Computed surface energy and mean nearest-neighbour distance for films that contain tin

The table lists the surface energy and mean nearest-neighbour distance of 10 films that contain tin, calculated with PET-OMat-S in UPET.

| crystal | crystal structure | film | surface energy (J/m²) | mean nearest-neighbour distance (Å) |
|---|---|---|---|---|
| Sn5Te4Se(11-20) | R-3m | 4.4 Å | 0.140 | 2.92 |
| GaSn(10-10) | NiAs type | 15.3 Å | 0.459 | 2.84 |
| SiSn2Pb(11-20) | R3m | 4.5 Å | 0.428 | 2.77 |
| Ge4SnTe4S(11-20) | R3m | 4.2 Å | 0.166 | 2.72 |
| CuAgAuSn(11-20) | P3m1 | 6.3 Å | 0.653 | 2.62 |
| Ni3Sn(10-10) | P6_3/mmc | 4.5 Å | 1.277 | 2.44 |
| Si6SnC(11-20) | R3m | 3.7 Å | 0.810 | 2.15 |
| HfSnO4(010) | Cmmm | 6.8 Å | 0.936 | 2.01 |
| Si2GeSnC2(11-20) | P3m1 | 3.5 Å | 0.666 | 1.94 |
| Si3SnC4(11-20) | P3m1 | 8.1 Å | 1.937 | 1.88 |

The table shows surface energy and mean nearest-neighbour distance moving in opposite directions: where the surface energy is higher, the mean nearest-neighbour distance is mostly smaller. The tendency does not hold for Ni3Sn(10-10) and Si2GeSnC2(11-20). Although Ni3Sn(10-10) has a higher surface energy (1.277 J/m², against 0.666 J/m² for Si2GeSnC2(11-20)), its mean nearest-neighbour distance of 2.44 Å is larger than the 1.94 Å of Si2GeSnC2(11-20). A close agreement in surface energy between CuAgAuSn(11-20) (0.653 J/m²) and Si2GeSnC2(11-20) (0.666 J/m²) is not reflected in their mean nearest-neighbour distance, which is 2.62 Å for CuAgAuSn(11-20) and 1.94 Å for Si2GeSnC2(11-20).